This table holds calculated values of mean nearest-neighbour distance, lattice parameter c and effective hole mass for 8 crystals of space group I-42m that contain oxygen. The calculations used PBEsol and were run in GPAW 26.7.0.

```
crystal    mean nearest-neighbour distance (Å)  c (Å)  hole mass (mₑ)
BaZrAl2O6                                2.019   7.61             1.0
Zr3TiO8                                  1.977  10.36             1.6
SrZrAl2O6                                1.981   7.51             1.0
SrHfAl2O6                                1.981   7.51             1.0
BaTiAl2O6                                1.986   7.39             1.1
Zr3GeO8                                  1.948  10.41             1.9
Hf3TiO8                                  1.979  10.33             1.5
BaHfAl2O6                                2.019   7.61             1.0
```

With mean nearest-neighbour distances of 1.981 Å and 1.979 Å, SrZrAl2O6 and Hf3TiO8 are close in mean nearest-neighbour distance. Their effective hole masses differ clearly, at 1.0 mₑ and 1.5 mₑ. Crystals with a larger mean nearest-neighbour distance mostly have a smaller effective hole mass.

BaTiAl2O6 and SrZrAl2O6 go against this tendency. BaTiAl2O6 has the larger mean nearest-neighbour distance (1.986 Å against 1.981 Å), yet its effective hole mass, 1.1 mₑ, is larger than that of SrZrAl2O6, 1.0 mₑ. The mean effective hole mass is 1.0 mₑ for the 5 crystals that contain aluminium and 1.7 mₑ for the remaining ones.